## Results for films with (110) faces: ionisation energy, electron affinity and band gap

The table lists the ionisation energy, electron affinity and band gap of 8 films with (110) faces. All values were calculated with PBEsol+D3(BJ) in GPAW. The calculations used structures relaxed earlier with PBE.

| crystal | crystal structure | film | ionisation energy (eV) | electron affinity (eV) | band gap (eV) |
|---|---|---|---|---|---|
| InCuSe2(110) | I-42d | 6.2 Å | 5.2 | 4.43 | 0.79 |
| SiS2(110) | I-42d | 12.0 Å | 6.8 | 4.34 | 2.43 |
| ZnSe(110) | zinc blende | 14.2 Å | 5.7 | 4.18 | 1.53 |
| GaP(110) | zinc blende | 11.7 Å | 5.3 | 4.14 | 1.18 |
| LiCdAs(110) | half-Heusler | 6.7 Å | 4.4 | 3.85 | 0.50 |
| ZnBeSe2(110) | I-42d | 7.8 Å | 5.9 | 3.27 | 2.66 |
| BaCaCl4(110) | – | 10 Å, Ca at the surface | 6.6 | 2.22 | 4.34 |
| BaSrCl4(110) | – | 10 Å, Sr at the surface | 6.4 | 1.87 | 4.53 |

- InCuSe2(110) has the largest electron affinity of the table, 4.43 eV. BaSrCl4(110) has the smallest, 1.87 eV.
- In most pairs of crystals, the one with the larger band gap has the smaller electron affinity.
- Compare SiS2(110) with LiCdAs(110). SiS2(110) has the larger band gap of the two, 2.43 eV against 0.50 eV. Its electron affinity is still larger, 4.34 eV against 3.85 eV. This pair is an exception.